The table lists the density of states near the Fermi level and work function of 7 films with (11-20) faces. We calculate all values with PBE+D3(BJ) in VASP. The crystal structures come from an earlier relaxation with PBEsol.

| crystal | crystal structure | film | DOS within 0.2 eV of the Fermi level (states/eV per atom) | work function (eV) |
|---|---|---|---|---|
| BeGeAs2(11-20) | R3m | 5.7 Å | 0.27 | 5.31 |
| SnGeSiC(11-20) | P3m1 | 5.6 Å | 0.32 | 4.91 |
| InSb2P3(11-20) | P-6m2 | 9.2 Å | 0.31 | 4.37 |
| Li2AlGa2As(11-20) | P3m1 | 8.5 Å | 0.15 | 3.84 |
| MgBi(11-20) | WC type | 9.1 Å | 0.35 | 3.65 |
| SrGaCu2(11-20) | R-3m | 8.5 Å | 0.68 | 3.54 |
| SrLa(11-20) | WC type | 11.6 Å | 1.91 | 2.54 |

The highest density of states near the Fermi level we find is that of SrLa(11-20), 1.91 states/eV per atom, and the lowest density of states near the Fermi level is that of Li2AlGa2As(11-20), 0.15 states/eV per atom. Crystals with a higher density of states near the Fermi level tend to have a smaller work function. Compared with Li2AlGa2As(11-20), SnGeSiC(11-20) goes against the trend. It has a higher density of states near the Fermi level, 0.32 states/eV per atom instead of 0.15 states/eV per atom, and still its work function of 4.91 eV is larger than the 3.84 eV of Li2AlGa2As(11-20).